The table lists the minimum direct gaps of 7 crystals of space group R-3m that contain sulfur, calculated with PBEsol in FLEUR MaX-R8.1. All structures were first relaxed with r2SCAN and then used for these calculations. The mean atomic mass is not a calculated result but follows directly from the chemical formula.

```
crystal  mean atomic mass (u)  minimum direct gap (eV)
TlBiS2                  119.4                    0.382
CsPt2S3                 103.2                    1.279
AgBiS2                   95.2                    1.170
InAuS2                   94.0                    0.889
CsLuS2                   93.0                    2.650
Sr2TeS                   83.7                    2.227
NaBiS2                   74.0                    1.518
```

The minimum direct gap ranges from 0.382 eV for TlBiS2 to 2.650 eV for CsLuS2. Crystals with a larger minimum direct gap tend to have a lower mean atomic mass. CsPt2S3 is an exception: its minimum direct gap is larger than that of InAuS2 (1.279 eV against 0.889 eV), yet its mean atomic mass is higher (103.2 u against 94.0 u).